# Computed density, band gap, Debye temperature and shear modulus for a set of crystals that contain nitrogen

We calculated the density, band gap, Debye temperature and shear modulus of 19 crystals that contain nitrogen with PBEsol, using Quantum ESPRESSO 7.5, and collect the results in the table below.

\begin{tabular}{lrrrr}
\hline
crystal & density (g/cm³) & band gap (eV) & elastic Debye temperature (K) & shear modulus (GPa) \\
\hline
B4P3N (P-43m) & 3.1 & 0.5 & 1167 & 185 \\
Sc3AlN4 (Cmmm) & 4.3 & 0.2 & 917 & 161 \\
Ti3NbN4 (Pm-3m) & 6.3 & 0.0 & 885 & 205 \\
ScZrN2 (P4/mmm) & 6.0 & 0.0 & 801 & 180 \\
Sc2AlInN4 (Pmmm) & 5.5 & 0.8 & 764 & 145 \\
TiGaN2 (P4/mmm) & 6.3 & 0.0 & 734 & 140 \\
ScAl3N4 (Cm) & 3.3 & 3.6 & 730 & 81 \\
ScNO4 (I4\_1/amd) & 3.6 & 3.4 & 653 & 62 \\
TiPN3 (Amm2) & 3.2 & 0.5 & 619 & 59 \\
YScInN3 (I4mm) & 6.3 & 0.6 & 589 & 110 \\
ZrHf3N4 (P4/mmm) & 12.4 & 0.0 & 543 & 170 \\
Y3InN4 (R-3m) & 6.6 & 0.9 & 542 & 102 \\
Hf3CdN4 (Pm-3m) & 12.4 & 0.0 & 507 & 151 \\
AlGa2P2N (Cm) & 4.0 & 0.3 & 500 & 60 \\
Zr4P3N (Pm-3m) & 5.9 & 0.0 & 493 & 85 \\
ScInN2 (Pmma) & 5.6 & 1.0 & 450 & 59 \\
Cu3N (ReO3 type) & 6.4 & 0.0 & 364 & 42 \\
Ti3InN (Pm-3m) & 6.3 & 0.0 & 324 & 35 \\
GaIn3As3N (Pmm2) & 5.9 & 0.0 & 258 & 29 \\
\hline
\end{tabular}

The highest shear modulus in the table belongs to Ti3NbN4 (205 GPa) and the lowest shear modulus to GaIn3As3N (29 GPa). A higher shear modulus is, for most of the crystals, accompanied by a higher Debye temperature. This trend is not without exceptions. Hf3CdN4 has a higher shear modulus than ScAl3N4 (151 GPa against 81 GPa), yet its Debye temperature is lower (507 K against 730 K).